This table gives the work function and mean nearest-neighbour distance for 11 films with (10-10) faces. The values come from calculations with PBEsol, done in Quantum ESPRESSO 7.5.

```
crystal,crystal structure,film,work function (eV),mean nearest-neighbour distance (Å)
CdNiSn2(10-10),P-3m1,3.7 Å,4.37,2.59
ZnAu(10-10),NiAs type,10.2 Å,4.30,2.58
PdTe(10-10),NiAs type,3.6 Å,4.70,2.70
Zr3CN2(10-10),P-3m1,5.6 Å,3.57,2.08
VMoN2(10-10),P-3m1,7.2 Å,4.49,2.01
CrPdSb2(10-10),–,"7 Å, Sb at the surface",4.73,2.67
TaW2N3(10-10),P-62m,8.6 Å,4.64,2.11
LiSc5Al3(10-10),–,"13 Å, Li at the surface",3.82,2.84
Tc(10-10),hcp,9.4 Å,4.55,2.64
Pt2Si(10-10),P-62m,22.5 Å,5.23,2.40
Mg3Zn2CuO6(10-10),–,"10 Å, Cu at the surface",5.91,2.00
```

For these crystals, the mean nearest-neighbour distance and the work function appear unrelated. The work function is largest for Mg3Zn2CuO6(10-10), with 5.91 eV. It is smallest for Zr3CN2(10-10), with 3.57 eV. For Zr3CN2(10-10) and TaW2N3(10-10), the mean nearest-neighbour distance is nearly the same, 2.08 Å against 2.11 Å. The work function differs clearly, 3.57 eV against 4.64 eV.